### Volume per atom, formation energy and density of states near the Fermi level of crystals of space group R-3m that contain nitrogen

We calculate the volume per atom, formation energy and density of states near the Fermi level of 14 crystals of space group R-3m that contain nitrogen. We use PBEsol and run the calculations in VASP 6.6.1. The table below shows the results. The formula fixes the mean atomic mass. The calculations do not produce it.

\begin{tabular}{lrrrr}
\hline
crystal & volume per atom (Å³) & formation energy (eV/atom) & mean atomic mass (u) & DOS within 0.2 eV of the Fermi level (states/eV per atom) \\
\hline
ZrTaCN & 11.5 & -1.2173 & 75 & 0.28 \\
In2PN & 16.4 & 0.2142 & 69 & 0.29 \\
Zr5CN4 & 12.0 & -1.7760 & 52 & 0.33 \\
Zr3TiN4 & 11.2 & -1.9321 & 47 & 0.33 \\
Zr3Nb2N5 & 11.2 & -1.6637 & 53 & 0.37 \\
Hf2Ti3N5 & 10.1 & -1.9401 & 57 & 0.37 \\
Hf3W2N5 & 10.7 & -1.1995 & 97 & 0.40 \\
Hf3Mo2N5 & 10.7 & -1.3248 & 80 & 0.43 \\
Ta2Nb3N5 & 10.5 & -1.1608 & 71 & 0.44 \\
Zr2HfV2N5 & 10.4 & -1.6076 & 53 & 0.50 \\
Lu3N2 & 16.2 & -1.5190 & 111 & 0.53 \\
Hf2Mo3N5 & 10.5 & -0.9483 & 71 & 0.56 \\
TaNb2VN4 & 10.0 & -1.1543 & 59 & 0.58 \\
Nb3VN4 & 10.0 & -1.1869 & 48 & 0.58 \\
\hline
\end{tabular}

The table shows a trend. The density of states near the Fermi level is usually lower in crystals whose volume per atom is larger. An exception is Lu3N2 against Hf2Ti3N5. Its volume per atom is larger (16.2 Å³ against 10.1 Å³), yet its density of states near the Fermi level is higher (0.53 states/eV per atom against 0.37 states/eV per atom). A similar volume per atom does not mean a similar density of states near the Fermi level. Hf2Ti3N5 has 10.1 Å³ and Nb3VN4 has 10.0 Å³, but the density of states near the Fermi level is 0.37 states/eV per atom for Hf2Ti3N5 and 0.58 states/eV per atom for Nb3VN4.